## A table of defect formation energy and gap between filled and empty levels for selenium vacancies in crystals that contain selenium

We calculated the defect formation energy and gap between filled and empty levels of 13 selenium vacancies in crystals that contain selenium with PBE in CP2K and list the results below.

```
crystal    crystal structure                                                                 defect  defect formation energy (eV)  gap between filled and empty levels (eV)
YHSe                   P-6m2                                           Se vacancy, cell of 23 atoms                          4.13                                     0.629
Sc2TeSe2                   –                      Se vacancy (6-fold site), sheet, cell of 34 atoms                          3.95                                     0.410
Zn4TeSeS2                R3m                                           Se vacancy, cell of 31 atoms                          3.34                                     0.480
MgCd4Se5                 R3m                             Se vacancy (site 1 of 5), cell of 29 atoms                          2.85                                     0.962
Cd5TeSe4                 R3m                             Se vacancy (site 1 of 4), cell of 29 atoms                          2.71                                     0.418
PdSeO3                     –                                    Se vacancy, sheet, cell of 19 atoms                          2.68                                     0.403
KPt2Se3                 R-3m                                           Se vacancy, cell of 23 atoms                          2.63                                     0.026
Zn2SeS                  P3m1   Se vacancy, −3% biaxial strain in the (0001) plane, cell of 35 atoms                          2.40                                     1.758
WSeS                       –                                    Se vacancy, sheet, cell of 35 atoms                          2.19                                     1.274
CdPbSeS                  R3m                                           Se vacancy, cell of 27 atoms                          1.95                                     0.478
BiSbTe2Se                  –            Se vacancy (next to 2 Bi and 4 Sb), sheet, cell of 19 atoms                          1.82                                     0.265
LiGaSe2                  R3m                   Se vacancy (next to 1 Ga and 3 Li), cell of 27 atoms                          1.09                                     0.669
Li2Se                   Immm  Se vacancy, +0.5% biaxial strain in the (110) plane, cell of 23 atoms                          0.74                                     1.165
```

The gap between filled and empty levels and the defect formation energy show no clear relation in this table. No crystal in the table exceeds the Se vacancy in Zn2SeS in gap between filled and empty levels, at 1.758 eV, and none falls below the Se vacancy in KPt2Se3, at 0.026 eV.

Each defect is neutral, and its energy counts atoms as exchanged with the pure elements.